What you see in the table are the density and volume per atom of 10 crystals of four elements, calculated with PET-OMAD-S using UPET. We didn't compute the mean atomic mass. It is set by the formula of each crystal.

| crystal | density (g/cm³) | volume per atom (Å³) | mean atomic mass (u) |
|---|---|---|---|
| YSc3AlN5 (Cm) | 4.720 | 11.287 | 32.08 |
| AlCdSbS4 (I-4) | 3.753 | 24.609 | 55.63 |
| Ti2NbCN2 (P3m1) | 6.388 | 9.906 | 38.11 |
| Mg3Si2GeN6 (P31m) | 3.518 | 11.239 | 23.81 |
| BaSr2Sn3O9 (P4/mmm) | 6.618 | 13.594 | 54.18 |
| Cs2SnI5Br (I4mm) | 4.856 | 41.752 | 122.10 |
| ZrHfV2Re2 (Pmma) | 12.531 | 16.432 | 124.00 |
| GaInSbN (Pm) | 6.113 | 21.752 | 80.08 |
| AlIn2Sb2P (P3m1) | 4.981 | 29.510 | 88.52 |
| TiSn3Te4S4 (C2/m) | 5.397 | 26.733 | 86.89 |

Roughly speaking, the crystals that have the higher mean atomic mass are also the ones with the larger volume per atom, though there are exceptions. One pair that breaks the pattern is ZrHfV2Re2 and TiSn3Te4S4. The mean atomic mass of ZrHfV2Re2 is 124.00 u and that of TiSn3Te4S4 is 86.89 u, yet the volume per atom of ZrHfV2Re2, 16.432 Å³, is smaller than the 26.733 Å³ of TiSn3Te4S4. Cs2SnI5Br (122.10 u) and ZrHfV2Re2 (124.00 u) are close in mean atomic mass. In volume per atom they are clearly apart, at 41.752 Å³ and 16.432 Å³.